**Crystals of space group C2/m that contain oxygen: computed band gaps**

The table below lists the band gaps of 7 crystals of space group C2/m that contain oxygen, calculated with B3LYP in VASP. The crystal structures had been relaxed beforehand with PBE, a different method from the one used here. The column with the mean atomic mass is derived from the formula, not from the calculated results.

| crystal | band gap (eV) | mean atomic mass (u) |
|---|---|---|
| MgHfO3 | 5.8 | 50.2 |
| In2Si2O7 | 4.8 | 36.2 |
| MgZrO3 | 6.0 | 32.7 |
| Y2Si2O7 | 6.9 | 31.5 |
| TiO2 | 4.5 | 26.6 |
| MgTiO3 | 5.4 | 24.0 |
| Sc2Si2O7 | 6.5 | 23.5 |

In terms of band gap, Y2Si2O7 comes out on top with 6.9 eV, and TiO2 at the bottom with 4.5 eV. Within this table, mean atomic mass cannot be predicted from band gap in any evident way.